**Calculated formation energy, transverse speed of sound and longitudinal speed of sound of crystals that contain lithium**

Calculated values of formation energy, transverse speed of sound and longitudinal speed of sound follow for 11 crystals that contain lithium. Method: MACE-MPA-0. Program: MACE 0.3.16.

| crystal | formation energy (eV/atom) | transverse speed of sound (km/s) | longitudinal speed of sound (km/s) |
|---|---|---|---|
| Li2MgP (Pnma) | -0.53 | 3.822 | 6.5 |
| Li3Al2GaO6 (Cm) | -2.40 | 3.753 | 6.8 |
| Li4ZnGeO4 (C2/m) | -1.55 | 3.266 | 5.8 |
| RbLiTaNbO6 (R3m) | -2.64 | 2.542 | 5.3 |
| Li2ZnSnS4 (Pmn2_1) | -0.90 | 2.493 | 4.6 |
| Li3In (Fm-3m) | -0.25 | 2.294 | 3.8 |
| Li2TmIn (Heusler) | -0.27 | 2.223 | 3.8 |
| LiMgGa2 (P2/m) | -0.23 | 2.188 | 4.0 |
| Na3LiO2 (Ibam) | -1.22 | 2.120 | 4.9 |
| NaLiNbSbS6 (R3) | -0.71 | 1.913 | 3.7 |
| Na2LiAgO2 (C2/c) | -1.11 | 1.724 | 4.0 |

On the whole, the transverse speed of sound is higher where the longitudinal speed of sound is higher. Not every pair follows the tendency. Na3LiO2 has a higher longitudinal speed of sound than Li3In (4.9 km/s and 3.8 km/s), but its transverse speed of sound is lower (2.120 km/s and 2.294 km/s). The same holds for Na2LiAgO2 compared with Li2TmIn. The longitudinal speed of sound of Na2LiAgO2, 4.0 km/s, is higher than the 3.8 km/s of Li2TmIn, yet its transverse speed of sound, 1.724 km/s, is lower than 2.223 km/s. Mean transverse speed of sound: 1.919 km/s for the 3 crystals that contain sodium, 2.823 km/s for the rest.